The table below lists the volume per atom, shear modulus and Poisson's ratio of 10 crystals that contain tin, calculated with PET-MAD-S 1.6 in UPET 0.3.1.

| crystal | structure | volume per atom (Å³) | shear modulus (GPa) | Poisson's ratio |
|---|---|---|---|---|
| SnPbC2 | P3m1 | 17.3 | 71 | 0.19 |
| Pd2GeSn | Pmn2_1 | 17.8 | 33 | 0.36 |
| HfPdSn | half-Heusler | 21.0 | 61 | 0.29 |
| Sn2SeS3 | R-3m | 24.4 | 27 | 0.25 |
| SnPb3Se4 | Pm-3m | 29.1 | 23 | 0.29 |
| BaSrSn6 | Fm-3m | 29.7 | 19 | 0.30 |
| Ca3LaSn2 | P-3m1 | 30.6 | 26 | 0.25 |
| Sn5PbTe6 | C2/m | 33.0 | 20 | 0.27 |
| Ge3SnPb4 | R3m | 33.7 | 16 | 0.33 |
| CdSnTeSe | P3m1 | 34.2 | 6 | 0.41 |

- Of all entries, SnPbC2 has the highest shear modulus (71 GPa) and CdSnTeSe the lowest (6 GPa).
- In general, a higher shear modulus goes with a smaller volume per atom in this table, though not in every case.
- One case against the tendency: HfPdSn, with a higher shear modulus than Pd2GeSn (61 GPa against 33 GPa), has a volume per atom of 21.0 Å³, which is larger than the 17.8 Å³ of Pd2GeSn.